# Values of densities in a set of crystals that contain iron

For 6 crystals that contain iron, the densities were calculated with PBE+D4 using VASP 6.6.1, and the results are collected below. The listed mean atomic mass derives from composition alone, not from the calculations.

| crystal | structure | mean atomic mass (u) | density (g/cm³) |
|---|---|---|---|
| FeNi3 | Cu3Au type | 57.98 | 8.9 |
| FeO | rock salt | 35.92 | 6.1 |
| FePt | P4/mmm | 125.46 | 15.3 |
| AlFe | CsCl type | 41.41 | 6.0 |
| Fe2O3 | R-3c | 31.94 | 6.1 |
| FeI2 | CdI2 type | 103.21 | 5.7 |

Of all entries, FePt has the highest density, at 15.3 g/cm³, and FeI2 the lowest density, at 5.7 g/cm³. Within these crystals, the density gives little guide to the mean atomic mass.